# Computed maximum atomic spin moment and density of states near the Fermi level of crystals of two elements

The following table gives the maximum atomic spin moment and density of states near the Fermi level of 6 crystals of two elements. The values are results of LDA (VWN) calculations carried out in FLEUR. Structural relaxation preceded these calculations and was done with PBE+D3(BJ). Mean atomic masses were obtained from the formulae rather than computed.

```
crystal           max. spin moment of an atom (μB)  mean atomic mass (u)  DOS within 0.2 eV of the Fermi level (states/eV per atom)
CoI2 (P4/mmm)                                 1.81                 104.2                                                       1.91
CoS (P4/nmm)                                  0.12                  45.5                                                       1.07
VS2 (P6_3/mmc)                                0.01                  38.4                                                       0.98
VTe2 (CdI2 type)                              0.00                 102.0                                                       0.90
VSe2 (CdI2 type)                              0.00                  69.6                                                       0.79
TiN (I4/mmm)                                  0.00                  30.9                                                       0.65
```

A mean maximum atomic spin moment of 0.00 μB is found for the 3 crystals that contain vanadium, and of 0.64 μB for the rest. On the whole, the maximum atomic spin moment is larger where the density of states near the Fermi level is higher.